## Crystals that contain selenium: band gaps

For 12 crystals that contain selenium, we compute the band gaps with PBEsol, using FLEUR, and collect the results in the table below. We first relax all structures with r2SCAN and then carry out the calculations on them. We obtain the mean atomic mass from the formula, not from the calculations.

| crystal | band gap (eV) | mean atomic mass (u) |
|---|---|---|
| Hg4Te2SeS (C2/m) | 0.00 | 146 |
| Pb3Se2S (P-3m1) | 0.30 | 135 |
| In2TeSe (P4/mmm) | 0.00 | 109 |
| GeSb2Te2Se2 (R-3m) | 0.00 | 104 |
| HfPtSn2Se8 (C2/m) | 0.17 | 104 |
| Ge4Te3Se (P4/mmm) | 0.00 | 94 |
| Ge2TeSe (Cm) | 0.41 | 88 |
| LaAlSe3 (R-3c) | 0.61 | 81 |
| Zn2Cd2Se3S (Pm) | 0.80 | 78 |
| ZnCu2PbSe2S2 (Fmm2) | 0.00 | 78 |
| NbCu3Se2S2 (Cmm2) | 1.44 | 63 |
| Al4SeC2S (I-4) | 1.36 | 30 |

Most crystals follow one pattern here: the higher the mean atomic mass, the smaller the band gap. The trend breaks for Pb3Se2S and Ge4Te3Se. Although the mean atomic mass of Pb3Se2S is higher (135 u, compared with 94 u for Ge4Te3Se), the band gap of Pb3Se2S is larger (0.30 eV, compared with 0.00 eV).

We find a further exception in HfPtSn2Se8 and ZnCu2PbSe2S2. Although HfPtSn2Se8 has the higher mean atomic mass (104 u for HfPtSn2Se8, 78 u for ZnCu2PbSe2S2), its band gap of 0.17 eV is larger than the 0.00 eV of ZnCu2PbSe2S2. Taking the 5 crystals that contain tellurium as one group, we obtain a mean band gap of 0.08 eV. The other crystals give 0.67 eV. Measured band gaps are usually larger than those that PBEsol predicts.